Log entry: change in volume per atom and distance to the site's neighbours of point defects in crystals that contain silicon

This entry collects change in volume per atom and distance to the site's neighbours of 15 point defects in crystals that contain silicon. We calculated everything with PBE, using the unnamed plane-wave code.

```
crystal        crystal structure                      defect  change in volume (%)  mean distance to neighbours (Å)
SiGe6                       C2/m                    16.7% Ga                  0.28                           2.4626
TiNbSiGe                      Cm  Ta-doped, cell of 32 atoms                  1.12                           2.9074
Zr2Hf2Si4Se3S               I4mm  Ga-doped, cell of 48 atoms                  0.30                           2.7059
Co3RuSi4                      R3  Pt-doped, cell of 32 atoms                  1.75                           2.6632
SiC                         P3m1                       20% P                 -1.40                           1.8538
Co3Ni2Si10                  C2/m                    3.33% Al                  0.51                           2.3959
Si2Ge13Sn                   P3m1                    7.69% In                  2.71                           2.6820
SiSn                        Pmma  Sb-doped, cell of 32 atoms                  0.31                           2.7573
Pt4Si3Ge                      Pm  Cu-doped, cell of 32 atoms                 -0.63                           2.6956
Si2GeC                      P3m1   B-doped, cell of 48 atoms                  1.00                           2.0766
NbSiC2                      P3m1  Mo-doped, cell of 32 atoms                 -0.84                           2.0192
SiGe5Sn4                    Imm2                       5% Sb                  0.37                           2.6932
ZrSi2                       Cmcm  Mo-doped, cell of 30 atoms                 -1.61                           2.7514
Si7Sn                         R3                      25% Al                 -1.07                           2.4961
Co3PtSi3Ge                    R3                    16.7% Ga                  6.66                           2.7477
```

There is no obvious pattern linking distance to the site's neighbours to change in volume per atom among these crystals. Ta-doped TiNbSiGe comes out with the largest distance to the site's neighbours, 2.9074 Å. The smallest distance to the site's neighbours belongs to SiC with 20% P, at 1.8538 Å. If we group the 3 crystals that contain carbon on their own, their distance to the site's neighbours averages 1.9832 Å. The others average 2.6632 Å.